**Table: mean nearest-neighbour distance and formation energy for crystals that contain aluminium**

The following table gives the mean nearest-neighbour distance and formation energy of 18 crystals that contain aluminium. Every value in it was calculated with revTPSS in VASP.

| crystal | structure | mean nearest-neighbour distance (Å) | formation energy (eV/atom) |
|---|---|---|---|
| Ca3Al | Fm-3m | 3.42 | -0.029 |
| TaAl12 | Im-3 | 2.75 | -0.043 |
| TiAl12 | Im-3 | 2.74 | -0.063 |
| Al12W | Im-3 | 2.72 | -0.066 |
| AlIn3SbAsP2 | Pm | 2.54 | -0.144 |
| AlIn2SbAs2 | Imm2 | 2.56 | -0.179 |
| Al3InSbAsP2 | Pm | 2.44 | -0.290 |
| Al3Rh | Cu3Au type | 2.72 | -0.495 |
| AlCo | CsCl type | 2.44 | -0.609 |
| AlRu | CsCl type | 2.58 | -0.646 |
| Zr2AlC | P6_3/mmc | 2.48 | -0.764 |
| YAl3N4 | Cmmm | 2.09 | -1.209 |
| AlInO3 | cubic perovskite | 1.99 | -1.949 |
| TaAlPb2O6 | P4/mmm | 2.09 | -2.233 |
| Al3InO6 | R3 | 1.90 | -2.672 |
| Ca2NbAlO6 | Fm-3m | 2.06 | -2.936 |
| BaZrAl2O6 | I-42m | 2.02 | -2.993 |
| Ba2TaAlO6 | P4/mmm | 2.14 | -3.024 |

Where the formation energy is higher, the mean nearest-neighbour distance is mostly larger as well. Not every pair fits. For AlInO3 and Ba2TaAlO6 the formation energy is -1.949 eV/atom and -3.024 eV/atom, the mean nearest-neighbour distance 1.99 Å and 2.14 Å, so AlInO3 has the smaller mean nearest-neighbour distance in spite of its higher formation energy. At one end of the range in formation energy stands Ca3Al with -0.029 eV/atom, at the other Ba2TaAlO6 with -3.024 eV/atom.